For 9 iron vacancies, the density of states near the Fermi level, maximum shift of a host atom and maximum atomic spin moment were calculated with PBE using VASP 6.6.1. The results are tabulated below.

| crystal | crystal structure | defect | DOS within 0.4 eV of the Fermi level (states/eV per atom) | max. shift of a host atom (Å) | max. spin moment of an atom (μB) |
|---|---|---|---|---|---|
| ZrFe2 | cubic Laves | Fe vacancy, cell of 23 atoms | 1.0 | 0.022 | 1.87 |
| FeNi6Pt | P4/mmm | Fe vacancy, cell of 31 atoms | 1.3 | 0.034 | 2.86 |
| Lu2Al3Fe | R-3m | Fe vacancy, cell of 23 atoms | 0.7 | 0.057 | 1.82 |
| Fe | I4/mmm | Fe vacancy, −1% biaxial strain in the (001) plane, cell of 31 atoms | 1.3 | 0.057 | 2.04 |
| FeCoNi | P3m1 | Fe vacancy, +1.5% biaxial strain in the (0001) plane, cell of 26 atoms | 1.2 | 0.059 | 2.65 |
| FeTe2 | Pnnm | Fe vacancy, cell of 23 atoms | 0.5 | 0.065 | 0.11 |
| Fe3N | P6_322 | Fe vacancy, cell of 23 atoms | 0.9 | 0.104 | 2.17 |
| FeCo4 | I4/mmm | Fe vacancy, cell of 24 atoms | 1.1 | 0.154 | 2.67 |
| CaFe2As2 | I4/mmm | Fe vacancy, cell of 24 atoms | 0.7 | 0.165 | 0.07 |

A larger maximum atomic spin moment tended to go with a higher density of states near the Fermi level. Against this, the Fe vacancy in FeCo4 had a larger maximum atomic spin moment than the Fe vacancy in Fe (2.67 μB and 2.04 μB), while its density of states near the Fermi level was lower (1.1 states/eV per atom and 1.3 states/eV per atom).